## A table of band gap and electron affinity for films that contain selenium

The band gap and electron affinity shown for these 7 films that contain selenium are calculated values, obtained with HSE06@PBE in GPAW 26.7.0. These calculations start from structures that had already been relaxed with PBEsol.

```
crystal	crystal structure	film	band gap (eV)	electron affinity (eV)
MgZnSe2(11-20)	P3m1	4.1 Å	3.87	3.051
MgZn3Se2S2(11-20)	P3m1	5.9 Å	3.56	3.121
GeSe2(110)	I-42d	8.1 Å	2.37	4.295
ZnCdSeS(11-20)	R3m	12.0 Å	2.35	3.903
SnSe2(110)	I-42d	10.2 Å	1.96	4.545
AlInSe3(11-20)	R3c	13.3 Å	1.65	4.812
Ge2SnTe2Se(010)	Cm	10.4 Å	0.69	4.009
```

Ge2SnTe2Se(010) has the smallest band gap in the set, 0.69 eV, while that of MgZnSe2(11-20) is the largest, at 3.87 eV. In most rows, band gap and electron affinity pull in opposite directions: a larger band gap usually comes with a smaller electron affinity.

One pair that goes against it is SnSe2(110) and Ge2SnTe2Se(010). Although SnSe2(110) has the larger band gap, 1.96 eV compared with 0.69 eV, its electron affinity of 4.545 eV is larger than the 4.009 eV of Ge2SnTe2Se(010). The 3 crystals that contain zinc have a mean band gap of 3.26 eV, against 1.67 eV for the rest.